Calculated values of the band gaps are presented for 10 crystals that contain sodium. The calculations were carried out with FLEUR at the PBEsol level. Structural relaxation was carried out beforehand at the r2SCAN level. Values of the mean atomic mass are derived from the formula rather than from the calculations.

| crystal | mean atomic mass (u) | band gap (eV) |
|---|---|---|
| NaSn3 (Cu3Au type) | 94.78 | 0.000 |
| NaSc2AgTe2Se2 (P4/mmm) | 79.24 | 0.000 |
| NaSb (P2_1/c) | 72.38 | 0.363 |
| NaCuBr2 (R-3m) | 61.59 | 1.149 |
| NaAs2 (cubic Laves) | 57.61 | 0.000 |
| NaSrHfNbO6 (F-43m) | 47.80 | 2.495 |
| Na3BrCl2 (I4/mmm) | 36.63 | 4.575 |
| NaYO2 (R-3m) | 35.97 | 4.333 |
| NaCoO2 (R-3m) | 28.48 | 0.852 |
| Na2NiF6 (Fm-3m) | 24.30 | 1.505 |

A higher mean atomic mass is, for the most part, accompanied by a smaller band gap. One exception is NaSrHfNbO6 relative to NaCoO2. The mean atomic mass is 47.80 u for NaSrHfNbO6 and 28.48 u for NaCoO2, but the band gap of NaSrHfNbO6, 2.495 eV, is larger than the 0.852 eV of NaCoO2.